**Calculated formation energy, net spin moment per atom, mean nearest-neighbour distance and band gap for crystals of space group Cmcm that contain oxygen**

This table gives computed formation energy, net spin moment per atom, mean nearest-neighbour distance and band gap for 7 crystals of space group Cmcm that contain oxygen. The calculations used PBEsol as implemented in VASP 6.6.1. Band gaps calculated with PBEsol are usually smaller than measured ones.

```
crystal  formation energy (eV/atom)  net moment per atom (μB)  mean nearest-neighbour distance (Å)  band gap (eV)
FePO4                         -1.85                      0.79                                 1.60          0.000
CrAsO4                        -1.53                      0.50                                 1.75          0.163
CrPO4                         -2.17                      0.50                                 1.61          0.723
VHO2                          -1.85                      0.50                                 1.60          0.000
Rb2FeO4                       -1.45                      0.29                                 2.00          0.849
Na2FeO4                       -1.38                      0.29                                 1.85          0.476
CrCoO4                        -1.52                      0.11                                 1.71          0.000
```

A larger mean nearest-neighbour distance usually goes with a larger band gap in this set. CrAsO4 and CrPO4 run against this trend. CrAsO4 has the larger mean nearest-neighbour distance (1.75 Å against 1.61 Å). Yet its band gap is smaller (0.163 eV against 0.723 eV). With mean nearest-neighbour distances of 1.61 Å and 1.60 Å, CrPO4 and VHO2 are almost equal in mean nearest-neighbour distance. Their band gaps, 0.723 eV and 0.000 eV, are well apart.